## Fermi velocity and density of states near the Fermi level in a set of crystals of space group P4/mmm

For 9 crystals of space group P4/mmm we calculated the Fermi velocity and density of states near the Fermi level with PBE, using Elk 10.4.9, and the results are collected in the following table. The crystal structures had been relaxed with PBEsol before these calculations. The mean atomic mass simply follows from each formula and does not come from the calculations.

| crystal | mean Fermi velocity (×10⁵ m/s) | DOS within 0.2 eV of the Fermi level (states/eV per atom) | mean atomic mass (u) |
|---|---|---|---|
| TaAlPt2 | 4.581 | 0.65 | 149.5 |
| CuPt | 4.037 | 0.88 | 129.3 |
| TiMnHg2 | 1.568 | 2.04 | 126.0 |
| AgRh3 | 4.002 | 1.01 | 104.2 |
| NbRu2Mo | 4.609 | 1.09 | 97.7 |
| AlIn3 | 10.236 | 0.48 | 92.9 |
| NbAl2Ir | 4.790 | 0.56 | 84.8 |
| Al2Ir | 8.540 | 0.32 | 82.1 |
| HfNbC2 | 7.104 | 0.30 | 73.9 |

Of the crystals in the table, TiMnHg2 has the highest density of states near the Fermi level, at 2.04 states/eV per atom, and HfNbC2 has the lowest density of states near the Fermi level, at 0.30 states/eV per atom. Crystals with a higher density of states near the Fermi level mostly have a lower Fermi velocity. Not every pair fits. NbRu2Mo has a density of states near the Fermi level of 1.09 states/eV per atom and CuPt one of 0.88 states/eV per atom, so the density of states near the Fermi level of NbRu2Mo is higher, but the Fermi velocity of NbRu2Mo is higher: 4.609 ×10⁵ m/s, compared with 4.037 ×10⁵ m/s for CuPt. The mean density of states near the Fermi level is 0.50 states/eV per atom for the 4 crystals that contain aluminium and 1.06 states/eV per atom for those that do not.